# Table of crystals of three elements with maximum atomic spin moment and density of states near the Fermi level

What follows is a table of 8 crystals of three elements. The maximum atomic spin moment and density of states near the Fermi level in it were calculated at the LDA level with SIESTA. Before these calculations, the structures had been relaxed with a different method, PBEsol.

```
crystal            max. spin moment of an atom (μB)  DOS within 0.2 eV of the Fermi level (states/eV per atom)
Y2NiO4 (I4/mmm)                                0.46                                                      0.378
NbMoO5 (Amm2)                                  0.00                                                      0.410
FeNiB2 (Amm2)                                  0.87                                                      0.494
MnRh2Sn (Heusler)                              3.65                                                      0.558
MnFe3B4 (Pm)                                   1.55                                                      0.651
RuWO5 (I4mm)                                   0.00                                                      0.728
Fe4CoPd (Pm)                                   2.70                                                      0.919
TiNbCo4 (F-43m)                                0.00                                                      1.499
```

If you compare the maximum atomic spin moment column with the density of states near the Fermi level column, there is no clear pattern between them in this set. The 3 crystals that contain oxygen have a mean density of states near the Fermi level of 0.505 states/eV per atom, and the rest have a mean of 0.824 states/eV per atom. If you sort by density of states near the Fermi level, TiNbCo4 comes out on top with 1.499 states/eV per atom and Y2NiO4 at the bottom with 0.378 states/eV per atom.